### Calculated net spin moment per atom and formation energy of crystals that contain oxygen

The following table summarizes the net spin moment per atom and formation energy of 16 crystals that contain oxygen, as calculated with VASP 6.6.1 at the r2SCAN level.

```
crystal    structure  net moment per atom (μB)  formation energy (eV/atom)
LaMnO3          R-3c                       0.8                      −3.070
AlRuBi2O6         R3                       0.1                      −1.676
Sr2CuSO6        I4/m                       0.1                      −1.877
VFeO3            R3c                       1.2                      −2.116
TiV7O16           P1                       0.3                      −2.741
MnPtO2          R-3m                       1.0                      −1.414
Ba2LuRuO6      Fm-3m                       0.3                      −2.798
Ta2NiO6     P4_2/mnm                       0.2                      −2.721
TiNbRu2O8       Cmmm                       0.2                      −2.175
ZnCuO2        P4/mmm                       0.2                      −1.082
CoNiO3           R-3                       0.2                      −1.229
Ba2FePbO6      Fm-3m                       0.4                      −2.066
MnHO2           Cmcm                       1.0                      −1.660
Y3VO6          P-62m                       0.2                      −3.394
Ca3Mn2O8        R-3m                       0.3                      −2.506
Sr2TiRuO6     P4/mmm                       0.2                      −2.781
```

The highest formation energy in the table is found for ZnCuO2 (−1.082 eV/atom), and the lowest for Y3VO6 (−3.394 eV/atom). When the formation energy is compared with the net spin moment per atom, no clear pattern emerges. For the 3 crystals that contain vanadium, the formation energy averages −2.750 eV/atom, against −2.081 eV/atom for all other entries.